For 7 oxygen-doped crystals we calculated the change in volume per atom, maximum gap near the Fermi level and distance to the site's neighbours with LDA, using GPAW. The results are collected in the table below.

| crystal | crystal structure | defect | change in volume (%) | max. gap near the Fermi level (eV) | mean distance to neighbours (Å) |
|---|---|---|---|---|---|
| Si5GeN8 | Pm | O-doped, cell of 42 atoms | 0.652 | 3.89 | 1.795 |
| Si3N4 | I-43d | O-doped, cell of 28 atoms | 0.621 | 3.70 | 1.811 |
| Si9Ge3N16 | P1 | O-doped, cell of 28 atoms | 1.297 | 3.16 | 1.816 |
| Ge3N4 | P31c | O-doped, cell of 28 atoms | 1.992 | 1.88 | 1.910 |
| MgGeN2 | Pna2_1 | O-doped, cell of 32 atoms | 1.275 | 2.65 | 2.003 |
| GaN | zinc blende | O-doped, cell of 32 atoms | 1.118 | 1.58 | 2.023 |
| Ge5SnN8 | R-3m | O-doped, cell of 28 atoms | 1.620 | 0.85 | 2.077 |

The table shows an inverse tendency between maximum gap near the Fermi level and distance to the site's neighbours. A larger maximum gap near the Fermi level mostly comes with a smaller distance to the site's neighbours. A counterexample: O-doped MgGeN2 (maximum gap near the Fermi level 2.65 eV, distance to the site's neighbours 2.003 Å) and O-doped Ge3N4 (maximum gap near the Fermi level 1.88 eV, distance to the site's neighbours 1.910 Å). The maximum gap near the Fermi level of O-doped MgGeN2 is larger, yet its distance to the site's neighbours is larger.